For each of 17 single layers, the electron affinity, mean nearest-neighbour distance and ionisation energy were calculated using MS2 as implemented in GPAW, and the results are collected in the following table.

| crystal | electron affinity (eV) | mean nearest-neighbour distance (Å) | ionisation energy (eV) |
|---|---|---|---|
| SnI2 | 3.8 | 3.185 | 6.00 |
| Bi2Te2Se | 4.5 | 3.034 | 5.48 |
| GeI2 | 3.7 | 2.995 | 5.99 |
| CdI2 | 3.7 | 2.992 | 6.56 |
| Sb2Te2Se | 4.3 | 2.962 | 4.97 |
| WTe2 | 3.6 | 2.702 | 4.84 |
| WMoTe4 | 3.7 | 2.700 | 4.93 |
| HfTeS | 4.7 | 2.646 | 4.74 |
| ZrSeS | 5.2 | 2.606 | 6.21 |
| GaTe | 3.7 | 2.549 | 5.50 |
| InS | 4.3 | 2.521 | 6.60 |
| WMoSe4 | 3.8 | 2.519 | 5.36 |
| VSe2 | 5.3 | 2.490 | 5.79 |
| GaSe | 3.5 | 2.456 | 6.04 |
| WS2 | 3.9 | 2.407 | 5.86 |
| WMoS4 | 4.2 | 2.403 | 6.00 |
| GeBTe | 3.5 | 2.152 | 3.61 |

SnI2 shows the largest mean nearest-neighbour distance of all entries, 3.185 Å. At the other end of the range lies GeBTe, with 2.152 Å. We find no consistent trend linking the mean nearest-neighbour distance to the electron affinity among the entries listed.